Calculated formation energy and mean nearest-neighbour distance, crystals of space group Cmmm

The following table holds formation energy and mean nearest-neighbour distance of 11 crystals of space group Cmmm, as computed with optB88-vdW in CP2K. Unlike the other columns, the mean atomic mass is read off the formula rather than computed.

| crystal | mean atomic mass (u) | formation energy (eV/atom) | mean nearest-neighbour distance (Å) |
|---|---|---|---|
| AgW | 145.86 | 0.6758 | 2.70 |
| W2SiGe | 117.10 | 0.4576 | 2.56 |
| AgMo | 101.91 | 0.4969 | 2.67 |
| TiMo | 71.91 | −0.1086 | 2.65 |
| Zr3HfN4 | 63.52 | −2.0803 | 2.27 |
| Zr3HfC2N2 | 63.02 | −1.6231 | 2.30 |
| Zr3HfC4 | 62.53 | −1.0718 | 2.33 |
| NbSi | 60.50 | −0.2125 | 2.61 |
| AlWS4 | 56.51 | −0.8113 | 2.36 |
| NbSbCl8 | 49.83 | −1.1649 | 2.41 |
| Al4CuRu | 45.42 | −0.3417 | 2.61 |

We see a general tendency for a higher formation energy to go with a larger mean nearest-neighbour distance. W2SiGe and NbSi do not fit the tendency. With the higher formation energy (0.4576 eV/atom against −0.2125 eV/atom), W2SiGe still has the smaller mean nearest-neighbour distance (2.56 Å against 2.61 Å).

For the formation energy, AgW leads the table with 0.6758 eV/atom, and Zr3HfN4 comes last with −2.0803 eV/atom. For the 3 entries that contain zirconium, the mean formation energy comes to −1.5917 eV/atom. The other entries give −0.1261 eV/atom.